# Crystals that contain phosphorus: density and band gap

Values of density and band gap are given for 8 crystals that contain phosphorus. All were calculated with r2SCAN-L in VASP.

| crystal | density (g/cm³) | band gap (eV) |
|---|---|---|
| W3PN2 (R32) | 14.03 | 0.0 |
| MoP (P6_3/mmc) | 7.21 | 0.0 |
| CrMoP2 (P-3m1) | 6.45 | 0.0 |
| CdGeP2 (I-42d) | 4.52 | 1.0 |
| AlGa2InP4 (P-42m) | 3.90 | 1.7 |
| B4PN3 (P3m1) | 3.32 | 0.0 |
| AlP (NiAs type) | 3.03 | 0.0 |
| AlP (WC type) | 2.90 | 0.0 |

A relation between band gap and density cannot be made out from these values.